**Point defects in crystals that contain tin compared by distance to the site's neighbours and change in volume per atom**

With r2SCAN+D3(BJ) in GPAW 26.7.0, we calculate the distance to the site's neighbours and change in volume per atom of 19 point defects in crystals that contain tin and list them below.

```
crystal    crystal structure                                          defect  mean distance to neighbours (Å)  change in volume (%)
ZrSn3Se8               P-3m1                                         12.5% I                            3.063                   7.2
GeSnSe3S                P3m1                       P-doped, cell of 24 atoms                            2.433                  -0.9
TiSnSe4                 P3m1                      Sb-doped, cell of 24 atoms                            2.825                  -0.2
MoSnS4                 P-6m2                                          25% Cl                            2.790                   3.1
HfSn4Se10              P-3m1                                          25% Bi                            2.838                   1.5
WSnSeS3                 P3m1                       P-doped, cell of 24 atoms                            2.438                  -1.0
NbSnS4                 P-3m1                      Ga-doped, cell of 24 atoms                            2.451                  -3.5
ZrSnSeS3                P3m1                      Cl-doped, cell of 24 atoms                            2.760                   0.8
ZrSnSe4                P-3m1                      Bi-doped, cell of 24 atoms                            2.824                   1.6
TiSnS4                 P-3m1                                        6.25% As                            2.581                  -0.4
SnF4                  I4/mmm  25% O, +0.8% biaxial strain in the (001) plane                            1.949                   3.1
BaSnF4                P4/nmm                      Pb-doped, cell of 24 atoms                            2.318                   0.6
TiSnSeS3                P3m1                      Sb-doped, cell of 24 atoms                            2.875                   1.6
Sn2Se3S                   Pc                                        12.5% Sb                            2.714                   0.0
SnC                   P6_3mc                                           25% N                            2.171                   0.9
SnTeS                   P3m1                                          25% Ga                            2.888                  -0.8
CuAg11Sn4               Pmm2                                          25% Ge                            2.905                  -2.0
GeSnS4                  P3m1                                          25% Cl                            2.671                   5.1
SnSeS                   P3m1                                           20% P                            2.434                  -2.3
```

We see no clear link between the distance to the site's neighbours and the change in volume per atom here. With a distance to the site's neighbours of 2.714 Å for Sn2Se3S with 12.5% Sb and 2.671 Å for GeSnS4 with 25% Cl, the two are close. Their change in volume per atom is not: 0.0 % and 5.1 %. Of all entries, ZrSn3Se8 with 12.5% I shows the largest change in volume per atom (7.2 %), while Ga-doped NbSnS4 shows the smallest change in volume per atom (-3.5 %). Splitting the table, we find a mean change in volume per atom of 3.2 % among the 3 crystals that contain zirconium and 0.3 % among the remaining ones.